Crystals of space group P4_2/mmc that contain arsenic: lattice parameter c and mean nearest-neighbour distance

The following table gives lattice parameter c and mean nearest-neighbour distance for 8 crystals of space group P4_2/mmc that contain arsenic, as calculated by VASP at the PBEsol level. Unlike the other columns, mean atomic mass does not come from the calculations but from the formula.

```
crystal,mean atomic mass (u),c (Å),mean nearest-neighbour distance (Å)
AgPbAs,130.00,6.8996,2.62
CuPbAs,115.22,7.6579,2.48
KPbAs,107.07,6.4036,2.96
NaPbAs,101.70,6.5592,2.78
AgSnAs,100.50,6.3641,2.61
LiPbAs,96.35,6.9007,2.62
SrAgAs,90.14,8.0094,2.65
AgGeAs,85.14,5.4867,2.55
```

Among the crystals listed, lattice parameter c is largest for SrAgAs and smallest for AgGeAs, with 8.0094 Å and 5.4867 Å respectively. No clear dependence of mean atomic mass on lattice parameter c is apparent in these data. Lattice parameter c increases at every step down the group in the series AgGeAs 5.4867 Å, AgSnAs 6.3641 Å, AgPbAs 6.8996 Å.